Here we compare 6 point defects in crystals that contain tin by their maximum shift of a host atom and outward shift of the neighbours. Every value comes from a PET-OMat-S calculation in UPET 0.3.1.

```
crystal      crystal structure                                                defect  max. shift of a host atom (Å)  mean outward shift of neighbours (Å)
GeSnS4                       –                   Sn vacancy, sheet, cell of 23 atoms                          1.007                                -0.733
Si3Sn                      R3m                          Sn vacancy, cell of 27 atoms                          0.719                                -0.548
Si3Ge4Sn                  Pmm2                          Sn vacancy, cell of 31 atoms                          0.592                                -0.379
SiSn                      Ama2  Sn vacancy (next to 2 Si and 2 Sn), cell of 47 atoms                          1.163                                -0.032
ZrSi3GeSnN8                R3m   N vacancy (next to 3 Si and 1 Sn), cell of 27 atoms                          0.278                                 0.046
NiSnBi2O6                   R3            Bi vacancy (site 1 of 2), cell of 29 atoms                          0.934                                 0.317
```

The outward shifts of the neighbours scatter without a clear trend when we order the crystals by maximum shift of a host atom.